Calculations with SevenNet-0 in SevenNet supplied the defect formation energy, maximum shift of a host atom and outward shift of the neighbours of the 6 point defects in crystals that contain oxygen shown in the table.

| crystal | crystal structure | defect | defect formation energy (eV) | max. shift of a host atom (Å) | mean outward shift of neighbours (Å) |
|---|---|---|---|---|---|
| TiO2 | P4_2/mnm | O vacancy, cell of 23 atoms | 4.22 | 0.34 | 0.275 |
| TiSi3O8 | C2/m | Ti-on-Si antisite (site 2 of 2), cell of 36 atoms | -1.18 | 0.14 | 0.120 |
| Ba2TiPbO6 | P4mm | Ba vacancy, cell of 29 atoms | 7.88 | 0.19 | 0.119 |
| TaSbO5 | C2/m | Ta vacancy, cell of 27 atoms | 16.40 | 0.50 | 0.098 |
| NaLaSeO | R3m | Na vacancy, cell of 27 atoms | 1.93 | 0.13 | 0.051 |
| Hf3NbO8 | I-42m | O vacancy (4-fold site), cell of 23 atoms | 5.14 | 0.34 | -0.156 |

The maximum shift of a host atom is largest for the Ta vacancy in TaSbO5, with 0.50 Å, and smallest for the Na vacancy in NaLaSeO, with 0.13 Å. The defect formation energy and the maximum shift of a host atom tend to rise together in this table. One departure from the trend concerns the Ba vacancy in Ba2TiPbO6 and the O vacancy in TiO2. The defect formation energy is 7.88 eV for the Ba vacancy in Ba2TiPbO6 and 4.22 eV for the O vacancy in TiO2, while the maximum shift of a host atom is 0.19 Å and 0.34 Å respectively, so the maximum shift of a host atom of the Ba vacancy in Ba2TiPbO6 is smaller.